# A table of gallium-doped crystals and their substitution energy, distance to the site's neighbours and change in volume per atom

This table collects 9 gallium-doped crystals together with their substitution energy, distance to the site's neighbours and change in volume per atom. The values come from calculations with SevenNet-0, run in SevenNet 0.13.0.

| crystal | crystal structure | defect | substitution energy (eV) | mean distance to neighbours (Å) | change in volume (%) |
|---|---|---|---|---|---|
| TiAl | P4/mmm | Ga-doped, cell of 32 atoms | −0.14 | 2.82 | −0.207 |
| CsRbSnI6 | F-43m | Ga-doped, cell of 36 atoms | 0.34 | 2.81 | −1.471 |
| Mo3Sn | Pm-3n | Ga-doped, cell of 32 atoms | −0.68 | 2.81 | −0.975 |
| La2MgZn3Al4 | P-4m2 | Ga-doped, cell of 30 atoms | −0.05 | 2.61 | 0.093 |
| Mg3ZnO4 | P2/m | Ga-doped, cell of 32 atoms | 1.25 | 2.13 | 1.476 |
| GeSn3O8 | P2 | Ga-doped, cell of 24 atoms | 0.99 | 2.03 | −1.659 |
| C | Ia-3 | Ga-doped, cell of 32 atoms | 4.65 | 1.94 | 4.498 |
| Si2N2O | Cmc2_1 | Ga-doped, cell of 30 atoms | 3.28 | 1.88 | 2.609 |
| ZrHfSi2O8 | I-4m2 | Ga-doped, cell of 36 atoms | 5.36 | 1.81 | 1.968 |

The substitution energy and the distance to the site's neighbours tend to move in opposite directions: where the substitution energy is higher, the distance to the site's neighbours is mostly smaller. The trend is not followed by Ga-doped TiAl and Ga-doped Mo3Sn. The substitution energy of Ga-doped TiAl is higher (−0.14 eV, against −0.68 eV for Ga-doped Mo3Sn), while the distance to the site's neighbours of Ga-doped TiAl, at 2.82 Å, is larger than the 2.81 Å of Ga-doped Mo3Sn. If you take only the 4 crystals that contain oxygen, their distance to the site's neighbours averages 1.96 Å, compared with 2.60 Å for the rest. Of all the crystals in the table, Ga-doped TiAl has the largest distance to the site's neighbours, 2.82 Å, and Ga-doped ZrHfSi2O8 has the smallest, 1.81 Å. All defects here are neutral, and their energies are for atoms exchanged with the pure elements.